The mean nearest-neighbour distance, band gap and density given here for 9 crystals that contain cadmium are calculated values, obtained with vdW-DF3-opt2 in Quantum ESPRESSO. The mean atomic mass listed in the table is obtained from the formula alone. Some of these crystals exist only on paper, and calculations of this kind do not reveal whether all of them can be made.

```
crystal       structure  mean atomic mass (u)  mean nearest-neighbour distance (Å)  band gap (eV)  density (g/cm³)
CdH6C2           P2_1/c                 15.83                                1.220          3.642             2.55
Zn3CdO4           Pm-3m                 46.57                                2.218          0.000             7.09
ZnCdO2           P4/mmm                 52.45                                2.271          0.000             7.38
ZnCd3O4           Pm-3m                 58.33                                2.326          0.000             7.70
CdCu2SnS4         I-42m                 60.81                                2.353          0.000             4.75
GaCd2AgS4         I-42m                 66.33                                2.390          0.807             4.72
GaCd2AgSe2S2       Fmm2                 78.06                                2.427          0.578             5.21
In2CdSiAs4        I-42m                 83.73                                2.490          0.000             5.23
Cd4TeSeS2           I-4                 90.04                                2.604          0.527             5.23
```

No crystal departs from the common order: the ranking by mean nearest-neighbour distance coincides with the ranking by mean atomic mass. The largest mean nearest-neighbour distance in the table is found for Cd4TeSeS2 (2.604 Å), the smallest for CdH6C2 (1.220 Å).